### Survey of density of states near the Fermi level, work function, surface energy and maximum atomic spin moment in films with (100) faces

We ran PBE calculations in GPAW 26.7.0 for 6 films with (100) faces. The table gives the resulting density of states near the Fermi level, work function, surface energy and maximum atomic spin moment for each of them.

```
crystal       crystal structure    film  DOS within 0.2 eV of the Fermi level (states/eV per atom)  work function (eV)  surface energy (J/m²)  max. spin moment of an atom (μB)
FeCo(100)                  C2/m   4.2 Å                                                       1.59                3.93                   2.63                              2.92
Mn2FeGe(100)               Ama2   6.2 Å                                                       1.12                4.57                   1.82                              2.62
MnCoSi(100)                Pnma  11.4 Å                                                       0.61                4.07                   2.19                              3.41
KMnP(100)                P4/nmm   9.5 Å                                                       0.59                2.86                   0.66                              2.74
VO2(100)               P4_2/mnm  11.5 Å                                                       0.45                5.82                   0.47                              1.27
TaVO4(100)                 Cmmm  13.2 Å                                                       0.42                4.39                   0.90                              1.89
```

On the whole, the maximum atomic spin moment and the work function run against each other: where the maximum atomic spin moment is larger, the work function tends to be smaller. An exception to this trend shows up with MnCoSi(100) and KMnP(100). Although MnCoSi(100) has the larger maximum atomic spin moment of the two (3.41 μB against 2.74 μB), its work function is larger, at 4.07 eV against 2.86 eV. The largest work function belongs to VO2(100) and the smallest work function to KMnP(100), with 5.82 eV and 2.86 eV respectively. The mean work function is 3.83 eV among the 3 crystals that contain manganese and 4.71 eV among the rest.